Elastic constant C44, elastic constant C13 and bulk modulus of crystals that contain cobalt, computed values

For 11 crystals that contain cobalt, the elastic constant C44, elastic constant C13 and bulk modulus given here were obtained from PET-OMat-S calculations carried out with UPET 0.3.1.

```
crystal,structure,C44 (GPa),C13 (GPa),bulk modulus (GPa)
VCo2,CdI2 type,32,121,178.46
ZnCo,P6/mmm,35,40,107.18
Co2Ag,CdI2 type,42,75,141.64
Co3Pt2Si10,I4/mmm,50,123,144.73
ZrCo6NiGe5,P-6m2,66,98,170.89
Ti2CoCu,P4/nmm,74,109,139.11
MnCo2Ni2,R-3m,85,33,132.11
Fe5Co2PdPt2,P4/mmm,105,153,180.21
MnFe4Co2Pt,P4/mmm,113,169,193.72
Mn2CoNi12Pt,I4/mmm,124,150,185.83
Mn2Co3Ni2,I4mm,139,58,96.29
```

At one end of the range stands MnFe4Co2Pt, whose bulk modulus of 193.72 GPa is the highest in the table, and at the other end Mn2Co3Ni2, with 96.29 GPa. In general, a higher bulk modulus goes along with a higher elastic constant C13 in this set. MnCo2Ni2 and Mn2Co3Ni2 go against this: MnCo2Ni2 has the higher bulk modulus of the two (132.11 GPa against 96.29 GPa), yet its elastic constant C13 is lower (33 GPa against 58 GPa). Some of the crystals considered here exist only on paper, and calculations of this kind cannot tell whether all of them can be made.